### Computed Fermi velocity, mean nearest-neighbour distance and maximum zone-centre phonon frequency without LO shift for a set of crystals that contain titanium

Calculations with vdW-DF-cx in SIESTA give the Fermi velocity, mean nearest-neighbour distance and maximum zone-centre phonon frequency without LO shift of the 9 crystals that contain titanium listed below. No calculation enters the mean atomic mass, which is fixed by the formula of each crystal.

```
crystal	structure	mean Fermi velocity (×10⁵ m/s)	mean atomic mass (u)	mean nearest-neighbour distance (Å)	max. phonon at Γ, no LO shift (cm⁻¹)
TiIn	CsCl type	2.314	81.34	2.91	217.48
ZrTiGe2	P4/mmm	3.474	71.09	2.66	280.12
TiSe2	CdI2 type	3.715	68.60	2.56	295.11
HfTiN2	P4/mmm	7.419	63.59	2.19	586.47
TiCu	WC type	2.959	55.71	2.66	265.68
TiCo	CsCl type	3.200	53.40	2.55	240.08
TiS2	CdI2 type	3.130	37.33	2.42	374.48
TiSi2	fluorite	3.548	34.68	2.58	302.39
TiN	rock salt	7.285	30.94	2.11	545.06
```

As a rule, though not without exceptions, a higher Fermi velocity goes with a higher maximum zone-centre phonon frequency without LO shift in this table. Compare ZrTiGe2 with TiS2: a higher Fermi velocity for ZrTiGe2 (3.474 ×10⁵ m/s against 3.130 ×10⁵ m/s) comes with a lower maximum zone-centre phonon frequency without LO shift (280.12 cm⁻¹ against 374.48 cm⁻¹). The highest Fermi velocity belongs to HfTiN2 (7.419 ×10⁵ m/s), the lowest Fermi velocity to TiIn (2.314 ×10⁵ m/s).